Each row of the table below is one of 9 crystals that contain silicon. The columns give the Poisson's ratio, volume per atom and band gap, which we calculated with r2SCAN in the unnamed code.

```
crystal            structure  Poisson's ratio  volume per atom (Å³)  band gap (eV)
Si4GeC5                 P3m1             0.16                 10.64           2.01
BaSiO3      cubic perovskite             0.23                 10.89           2.26
Si2GeSn3N8                Cm             0.27                 10.98           1.60
SiGe2Sn3N8                Cm             0.25                 11.27           1.13
Si4SnC5                 P3m1             0.18                 11.42           1.06
CoSi2               fluorite             0.32                 12.51           0.00
TiTaSi4                 P2/c             0.19                 14.19           0.00
TiTaSi4                 F222             0.19                 14.20           0.00
GdSiO                   R-3m             0.24                 17.81           0.73
```

In this set of crystals, the Poisson's ratio told us little about the volume per atom. We saw no clear pattern between them.